Below you'll find 14 iodine-doped crystals with their maximum gap near the Fermi level, change in volume per atom and distance to the site's neighbours. These are calculated values. The method was r2SCAN+D3(BJ), run in the unnamed code.

```json
[
  {"crystal": "BiTeF", "crystal structure": "P6_3mc", "defect": "I-doped, cell of 24 atoms", "max. gap near the Fermi level (eV)": 1.2, "change in volume (%)": 0.35, "mean distance to neighbours (Å)": 3.19},
  {"crystal": "GaInTeSe", "crystal structure": "R3m", "defect": "I-doped, cell of 28 atoms", "max. gap near the Fermi level (eV)": 0.8, "change in volume (%)": 0.86, "mean distance to neighbours (Å)": 2.84},
  {"crystal": "BiSb3Te5Se", "crystal structure": "R3m", "defect": "I-doped, cell of 40 atoms", "max. gap near the Fermi level (eV)": 0.2, "change in volume (%)": 1.46, "mean distance to neighbours (Å)": 3.22},
  {"crystal": "HfSe2", "crystal structure": "CdI2 type", "defect": "I-doped, cell of 27 atoms", "max. gap near the Fermi level (eV)": 0.9, "change in volume (%)": 1.66, "mean distance to neighbours (Å)": 2.96},
  {"crystal": "Bi3SbTe5Se", "crystal structure": "R3m", "defect": "I-doped, cell of 40 atoms", "max. gap near the Fermi level (eV)": 0.5, "change in volume (%)": 2.10, "mean distance to neighbours (Å)": 3.21},
  {"crystal": "Bi2Se3", "crystal structure": "R-3m", "defect": "I-doped, cell of 35 atoms", "max. gap near the Fermi level (eV)": 0.7, "change in volume (%)": 2.34, "mean distance to neighbours (Å)": 3.20},
  {"crystal": "MoS2", "crystal structure": "R3m", "defect": "I-doped, cell of 48 atoms", "max. gap near the Fermi level (eV)": 0.8, "change in volume (%)": 2.36, "mean distance to neighbours (Å)": 2.77},
  {"crystal": "CdS", "crystal structure": "wurtzite", "defect": "I-doped, cell of 48 atoms", "max. gap near the Fermi level (eV)": 1.6, "change in volume (%)": 2.39, "mean distance to neighbours (Å)": 2.98},
  {"crystal": "CaLa2S4", "crystal structure": "I-42d", "defect": "I-doped, cell of 28 atoms", "max. gap near the Fermi level (eV)": 2.4, "change in volume (%)": 2.50, "mean distance to neighbours (Å)": 3.25},
  {"crystal": "BiS2", "crystal structure": "C2/m", "defect": "I-doped, cell of 36 atoms", "max. gap near the Fermi level (eV)": 0.7, "change in volume (%)": 2.76, "mean distance to neighbours (Å)": 2.88},
  {"crystal": "GaS", "crystal structure": "P6_3/mmc", "defect": "I-doped, cell of 32 atoms", "max. gap near the Fermi level (eV)": 1.2, "change in volume (%)": 2.87, "mean distance to neighbours (Å)": 2.81},
  {"crystal": "HfSnSe2S2", "crystal structure": "P3m1", "defect": "I-doped, cell of 24 atoms", "max. gap near the Fermi level (eV)": 0.9, "change in volume (%)": 2.93, "mean distance to neighbours (Å)": 2.96},
  {"crystal": "Bi2SeO2", "crystal structure": "I4/mmm", "defect": "I-doped, cell of 25 atoms", "max. gap near the Fermi level (eV)": 1.0, "change in volume (%)": 3.24, "mean distance to neighbours (Å)": 3.60},
  {"crystal": "Cd2SeS", "crystal structure": "P-4m2", "defect": "I-doped, cell of 32 atoms", "max. gap near the Fermi level (eV)": 1.3, "change in volume (%)": 3.60, "mean distance to neighbours (Å)": 3.01}
]
```

The distance to the site's neighbours ranges from 2.77 Å for I-doped MoS2 to 3.60 Å for I-doped Bi2SeO2. Knowing the distance to the site's neighbours of a crystal here tells you little about its maximum gap near the Fermi level. For the 6 crystals that contain bismuth, I get a mean distance to the site's neighbours of 3.22 Å. The remaining ones give 2.95 Å.